Here we look at 9 point defects in crystals that contain molybdenum. For each one, the distance to the site's neighbours, change in volume per atom and density of states near the Fermi level were computed with r2SCAN, using VASP, and the results are collected in the table.

```
crystal   crystal structure                      defect  mean distance to neighbours (Å)  change in volume (%)  DOS within 0.4 eV of the Fermi level (states/eV per atom)
MoSi4C5                P3m1  Sb-doped, cell of 40 atoms                            2.087                  1.86                                                        0.2
TiMoN2                  P-6   W-doped, cell of 36 atoms                            2.116                  0.03                                                        0.3
TaWMo2P4               Pmm2                     6.25% B                            2.393                 −1.34                                                        0.3
Mo3Si5C8               P3m1                     12.5% N                            1.942                 −1.71                                                        0.4
MoB2                 P6/mmm                    12.5% Nb                            2.422                  0.67                                                        0.5
NbMo2                 P-3m1                    16.7% Ta                            2.777                  0.11                                                        0.5
TiMoN                I4_1md                      25% Bi                            2.736                 14.18                                                        0.6
ZrMo2           cubic Laves  Sc-doped, cell of 24 atoms                            3.182                 −0.10                                                        0.6
Nb2W2Mo              I4/mmm                      25% Hf                            2.835                  1.20                                                        0.6
```

There is a tendency here, though not a strict law. A larger distance to the site's neighbours generally goes with a higher density of states near the Fermi level. W-doped TiMoN2 and Mo3Si5C8 with 12.5% N run against this tendency. W-doped TiMoN2 has the larger distance to the site's neighbours of the two (2.116 Å and 1.942 Å), while its density of states near the Fermi level is lower (0.3 states/eV per atom and 0.4 states/eV per atom). TaWMo2P4 with 6.25% B and MoB2 with 12.5% Nb have nearly the same distance to the site's neighbours, 2.393 Å and 2.422 Å, but clearly different density of states near the Fermi level: 0.3 states/eV per atom against 0.5 states/eV per atom. Of all the crystals listed, Sc-doped ZrMo2 has the largest distance to the site's neighbours and Mo3Si5C8 with 12.5% N the smallest distance to the site's neighbours, with 3.182 Å and 1.942 Å.